Below you'll find elastic constant C13, elastic constant C44, mean nearest-neighbour distance and elastic constant C33 for 6 crystals of two elements. These are calculated values (PBE, run in VASP 6.6.1).

| crystal | structure | C13 (GPa) | C44 (GPa) | mean nearest-neighbour distance (Å) | C33 (GPa) |
|---|---|---|---|---|---|
| Si3Sn | P-4m2 | 46.37 | 56 | 2.4537 | 118 |
| BeSe | wurtzite | 28.45 | 44 | 2.2417 | 173 |
| GeS | R3m | 23.59 | 35 | 2.5540 | 34 |
| MnO | wurtzite | 97.77 | 25 | 2.0776 | 132 |
| Ba2O3 | I4_1md | 49.11 | 17 | 2.1988 | 105 |
| PbS | wurtzite | 14.81 | 14 | 2.9014 | 97 |

As a rule, a higher elastic constant C13 goes along with a smaller mean nearest-neighbour distance in this table, though it doesn't hold for every pair. Si3Sn doesn't fit that tendency. Its elastic constant C13 is higher than that of BeSe (46.37 GPa against 28.45 GPa), yet its mean nearest-neighbour distance is larger (2.4537 Å against 2.2417 Å). Of all the crystals listed, PbS has the largest mean nearest-neighbour distance and MnO the smallest mean nearest-neighbour distance: 2.9014 Å and 2.0776 Å, respectively.